# Crystals that contain aluminium: density and volume per atom

For 11 crystals that contain aluminium, the density and volume per atom were calculated with PBEsol in VASP and collected in the table below. The mean atomic mass was worked out from the formula and was not part of the computed results.

| crystal | density (g/cm³) | volume per atom (Å³) | mean atomic mass (u) |
|---|---|---|---|
| Al5InN6 (C2/m) | 5.10 | 9.06 | 27.81 |
| Al4Ni2Mo3 (C222) | 6.77 | 13.98 | 57.02 |
| Al2Ga2Sb3As (Pm) | 4.80 | 27.43 | 79.20 |
| Al4NiCu2Pt (P4/mmm) | 7.83 | 12.95 | 61.10 |
| Al8CoCu2Ru (I4/mmm) | 4.42 | 15.76 | 41.91 |
| TiAlAu (half-Heusler) | 8.21 | 18.33 | 90.61 |
| AlSn2BiO6 (Fm-3m) | 7.54 | 12.54 | 56.94 |
| Al3CoIr2 (C2/m) | 11.36 | 12.77 | 87.39 |
| Ti2AlRu (P4/mmm) | 6.28 | 14.79 | 55.95 |
| NaAlSe2 (I-42d) | 3.35 | 25.78 | 51.98 |
| AlCoGe (P4_2/mmc) | 6.11 | 14.36 | 52.85 |

Where the mean atomic mass was higher, the density was mostly higher too. An example that did not follow was Al2Ga2Sb3As against AlSn2BiO6. The mean atomic mass was 79.20 u for Al2Ga2Sb3As and 56.94 u for AlSn2BiO6, yet the density of Al2Ga2Sb3As (4.80 g/cm³) was lower than that of AlSn2BiO6 (7.54 g/cm³).

Compared with AlSn2BiO6, Al2Ga2Sb3As has heavier atoms yet a lower density. Each atom of Al2Ga2Sb3As occupies 27.43 Å³ on average, against 12.54 Å³ in AlSn2BiO6, and this difference accounts for the result. Another exception was found for NaAlSe2, which had a higher mean atomic mass than Al5InN6 (51.98 u and 27.81 u) but a density that was lower (3.35 g/cm³ and 5.10 g/cm³). The lower density of NaAlSe2 comes entirely from the space its atoms occupy. Its volume per atom is 25.78 Å³, compared with 9.06 Å³ for Al5InN6, and this more than offsets its heavier atoms.

Calculations of this kind do not show whether a crystal can be made, and some of the crystals here exist only on paper.